Below are the band gap on the k-point mesh and maximum atomic spin moment of 8 crystals that contain oxygen. They come from r2SCAN calculations in VASP 6.6.1. Structural relaxation was done separately, with PBE+U. Zero stands for any gap under 0.1 eV. The mean atomic mass follows directly from the composition. It is not computed.

```
crystal      structure  gap on the k-point mesh (eV)  mean atomic mass (u)  max. spin moment of an atom (μB)
CdCo5O8          F-43m                          1.16                 38.22                              2.59
Mn5Ni3O12         Im-3                          0.00                 32.14                              4.60
RbVB2O6         Pmn2_1                          2.49                 25.40                              0.00
LiFeAgO2          C2/c                          0.91                 40.53                              3.62
LiMn4InO10          Pm                          0.14                 31.34                              3.65
Sr4Fe6SeO16       Fmm2                          2.14                 37.80                              3.97
Li3NbNi2O6        C2/m                          2.78                 27.26                              1.65
Ca2V2CrO8         C2/m                          0.47                 27.85                              2.82
```

The band gap on the k-point mesh is largest for Li3NbNi2O6, at 2.78 eV, and smallest for Mn5Ni3O12, at 0.00 eV. The maximum atomic spin moment largely runs against the band gap on the k-point mesh. Crystals with a larger band gap on the k-point mesh mostly show a smaller maximum atomic spin moment. Compare Sr4Fe6SeO16 with Ca2V2CrO8. The band gap on the k-point mesh of Sr4Fe6SeO16 is larger, at 2.14 eV against 0.47 eV. But its maximum atomic spin moment is larger, at 3.97 μB against 2.82 μB.